Calculated effective hole mass, formation energy and effective electron mass of crystals that contain oxygen

For 7 crystals that contain oxygen, the effective hole mass, formation energy and effective electron mass were calculated with PBEsol+D3 in GPAW 26.7.0. The results are given in the following table.

```
crystal	structure	hole mass (mₑ)	formation energy (eV/atom)	electron mass (mₑ)
LiS2ClO2	Imm2	1.3	0.094	1.59
LiSe2ClO2	Imm2	1.0	0.178	1.17
SO3	R-3c	1.8	-0.510	0.60
TeSO6	R-3	2.3	-0.782	0.50
Al3InO6	R3	2.2	-2.729	0.36
AlInO3	R3c	2.7	-2.379	0.29
CaCdSn2O6	R3	2.1	-2.003	0.26
```

The formation energy ranges from −2.729 eV/atom for Al3InO6 to 0.178 eV/atom for LiSe2ClO2. The data indicate that formation energy and effective hole mass tend to move in opposite directions. A higher formation energy is mostly accompanied by a smaller effective hole mass. This does not hold for TeSO6 and Al3InO6. The formation energy is −0.782 eV/atom for TeSO6 and −2.729 eV/atom for Al3InO6, whereas the effective hole mass is 2.3 mₑ for TeSO6 and 2.2 mₑ for Al3InO6, so that the effective hole mass of TeSO6 is larger.